Below are calculated values of the net spin moment per atom and density of states near the Fermi level for 16 crystals that contain oxygen, obtained with WC in SIESTA. Each structure was first relaxed with PBE, and these calculations started from the result. These calculations do not establish that all the crystals can be made, and some of them exist only on paper.

\begin{tabular}{lrr}
\hline
crystal & net moment per atom (μB) & DOS within 0.2 eV of the Fermi level (states/eV per atom) \\
\hline
TiCrO4 (Cmmm) & 0.33 & 0.26 \\
LaCoO3 (R-3c) & 0.30 & 0.81 \\
LaFeSO2 (P4/mmm) & 0.67 & 0.53 \\
SrRu2PbO6 (I-42m) & 0.34 & 0.53 \\
ZrTiNbO6 (P3m1) & 0.11 & 0.46 \\
BaSrRu2O6 (P4/mmm) & 0.37 & 0.51 \\
TiTaO4 (Cmmm) & 0.11 & 0.53 \\
Sr2ZrRuO6 (C2/m) & 0.20 & 0.27 \\
CrO2 (P4\_2/mnm) & 0.67 & 0.22 \\
KLaCr2O6 (P4/mmm) & 0.40 & 0.48 \\
CaHfFe2O6 (R32) & 0.62 & 0.53 \\
CdCuC2O6 (R-3) & 0.10 & 0.47 \\
CrHg2O4 (I4/mmm) & 0.14 & 0.31 \\
TiNbO4 (I-4m2) & 0.11 & 0.59 \\
LaVSO2 (P4/mmm) & 0.30 & 0.54 \\
KLaV2O6 (P4/mmm) & 0.16 & 0.31 \\
\hline
\end{tabular}

LaCoO3 stands out with the highest density of states near the Fermi level, 0.81 states/eV per atom, whereas the lowest value, 0.22 states/eV per atom, is found for CrO2. We see no clear connection between the density of states near the Fermi level and the net spin moment per atom among these crystals. Although the density of states near the Fermi level is almost identical for LaFeSO2 (0.53 states/eV per atom) and LaVSO2 (0.54 states/eV per atom), the net spin moment per atom is 0.67 μB for the former and 0.30 μB for the latter.